For 6 crystals of space group P-3m1 that contain oxygen, the Young's modulus and density given here were calculated with r2SCAN+rVV10, using the unnamed code. The mean atomic mass is included for comparison. It follows from the formula and was not calculated.

```
crystal    mean atomic mass (u)  Young's modulus (GPa)  density (g/cm³)
MgH2O2                     11.7                  109.8            2.469
FeH2O2                     18.0                   87.8            3.691
NiH2O2                     18.5                  114.4            4.110
ScAlCu2O4                  32.9                  161.3            4.870
AlGaCu2O4                  36.0                  201.9            5.799
AlInCu2O4                  41.6                  141.4            5.935
```

Among these crystals, AlGaCu2O4 has the highest Young's modulus, at 201.9 GPa, and FeH2O2 the lowest, at 87.8 GPa. As a rule, though with some exceptions, the crystals with the higher Young's moduli also have the higher mean atomic masses.

MgH2O2 goes against this trend. Its Young's modulus is higher than that of FeH2O2, 109.8 GPa against 87.8 GPa. Yet its mean atomic mass is lower, 11.7 u against 18.0 u. For the 3 crystals in the table that contain copper, the mean Young's modulus comes to 168.2 GPa. The remaining crystals have a mean of 104.0 GPa.